### Calculated surface energy and work function of films with (100) faces

Each row of the table is one of 19 films with (100) faces. The columns give surface energy and work function, calculated with PBEsol and the program GPAW.

| crystal | crystal structure | film | surface energy (J/m²) | work function (eV) |
|---|---|---|---|---|
| FeCoPt(100) | Imm2 | 6.6 Å | 2.5 | 4.6 |
| TiGaSb(100) | Fdd2 | 5.3 Å | 0.9 | 4.5 |
| CoNi2Si6(100) | I4/mmm | 3.8 Å | 1.7 | 4.7 |
| NaAlGe(100) | P4/nmm | 6.2 Å | 0.7 | 3.7 |
| WP2(100) | C2/m | 11.1 Å | 1.8 | 4.7 |
| Zr2TaGe2(100) | P4/mbm | 6.9 Å | 2.6 | 3.8 |
| CrO2(100) | P4_2/mnm | 4.4 Å | 1.1 | 5.8 |
| V2SeS(100) | Pmmn | 6.4 Å | 1.1 | 4.4 |
| TaP2(100) | C2/m | 11.6 Å | 2.7 | 3.9 |
| TiCu(100) | P4/nmm | 4.6 Å | 2.3 | 3.8 |
| PdPtSi(100) | C2/m | 6.5 Å | 1.3 | 4.7 |
| ZrHfAs4(100) | Pmn2_1 | 7.3 Å | 1.4 | 4.5 |
| YCo2Ge2(100) | I4/mmm | 5.9 Å | 2.1 | 4.2 |
| Cr2AlB2(100) | Cmmm | 8.7 Å | 3.6 | 4.3 |
| Ta5Nb(100) | P2/m | 8.5 Å | 2.9 | 3.9 |
| MoSiO4(100) | Cmmm | 12.7 Å | 1.2 | 5.8 |
| SrGa2CdPd(100) | P4/nmm | 6.6 Å | 1.0 | 3.6 |
| BaMg2Ge2(100) | I4/mmm | 6.9 Å | 0.9 | 3.6 |
| CoNiCuRu(100) | I-4m2 | 7.1 Å | 2.7 | 5.1 |

Sorting by the surface energy does not put the work function in any clear order. The two quantities appear unrelated here. We now average the work function over two groups. For the 3 crystals that contain silicon, the mean is 5.1 eV. For all others it is 4.3 eV.